The table lists 7 arsenic vacancies in crystals that contain phosphorus with their defect formation energy, outward shift of the neighbours and maximum shift of a host atom. We calculate all values with PBEsol in the unnamed code.

| crystal | crystal structure | defect | defect formation energy (eV) | mean outward shift of neighbours (Å) | max. shift of a host atom (Å) |
|---|---|---|---|---|---|
| In4As2PN | R3m | As vacancy (site 1 of 2), cell of 31 atoms | 1.6 | -0.192 | 0.3 |
| Al2AsP | P3m1 | As vacancy (site 3 of 3), cell of 47 atoms | 3.7 | -0.242 | 0.4 |
| In6As5P | P3m1 | As vacancy (site 4 of 5), cell of 35 atoms | 2.4 | -0.340 | 0.4 |
| In7As5P2 | R3m | As vacancy (site 2 of 5), cell of 41 atoms | 2.4 | -0.345 | 0.5 |
| Al5As3P2 | R3m | As vacancy (site 3 of 3), cell of 39 atoms | 3.7 | -0.250 | 0.5 |
| Ga3In3As5P | R3 | As vacancy (site 3 of 3), cell of 23 atoms | 2.8 | -0.290 | 1.1 |
| Ga4Sb2AsP | Cm | As vacancy, cell of 31 atoms | 2.1 | -0.635 | 2.4 |

- The As vacancy in Ga4Sb2AsP shows the smallest outward shift of the neighbours, -0.635 Å. The As vacancy in In4As2PN shows the largest, -0.192 Å.
- Crystals with a larger outward shift of the neighbours mostly have a smaller maximum shift of a host atom.
- An exception is the As vacancy in Al5As3P2 against the As vacancy in In6As5P: the As vacancy in Al5As3P2 has the larger outward shift of the neighbours of the two (-0.250 Å against -0.340 Å), yet its maximum shift of a host atom of 0.5 Å is larger than that of the As vacancy in In6As5P (0.4 Å).

Here the defects are neutral. We give their energies for atoms exchanged with the pure elements.